For 12 crystals that contain oxygen, the table gives the minimum direct gap, longitudinal speed of sound and Young's modulus. These values come from calculations with r2SCAN+rVV10, carried out in the unnamed plane-wave code.

| crystal | structure | minimum direct gap (eV) | longitudinal speed of sound (km/s) | Young's modulus (GPa) |
|---|---|---|---|---|
| NbAlO4 | Pbcn | 3.317 | 9.078 | 319.2 |
| ZnBe3O4 | I-42m | 5.147 | 9.317 | 289.9 |
| Ba2ZrGeO6 | Amm2 | 3.324 | 6.100 | 206.2 |
| Y2Si2O7 | P2_1/c | 5.613 | 7.549 | 170.9 |
| Sc2O3 | R-3c | 4.869 | 8.894 | 232.9 |
| ZrGePb2O6 | Amm2 | 3.027 | 4.610 | 127.7 |
| AlGaCu2O4 | P-3m1 | 2.672 | 7.045 | 201.9 |
| Al2O3 | R-3c | 7.149 | 10.972 | 412.3 |
| ZnO | P4_2/mnm | 1.161 | 5.764 | 90.7 |
| BaO2 | I4/mmm | 2.634 | 4.890 | 106.7 |
| Y2Si2O7 | C2/m | 5.371 | 7.571 | 162.1 |
| Sr2HfPbO6 | Fm-3m | 3.340 | 5.939 | 211.5 |

Of all the crystals listed, Al2O3 has the highest Young's modulus (412.3 GPa) and ZnO the lowest (90.7 GPa). The longitudinal speed of sound and the Young's modulus tend to move together. A higher longitudinal speed of sound usually comes with a higher Young's modulus, but not in every case. Y2Si2O7 (C2/m) does not fit this tendency: its longitudinal speed of sound is higher than that of Sr2HfPbO6 (7.571 km/s against 5.939 km/s), yet its Young's modulus is lower (162.1 GPa against 211.5 GPa). Among the crystals, 3 contain aluminium. Their mean Young's modulus is 311.1 GPa, whereas that of the others is 177.6 GPa.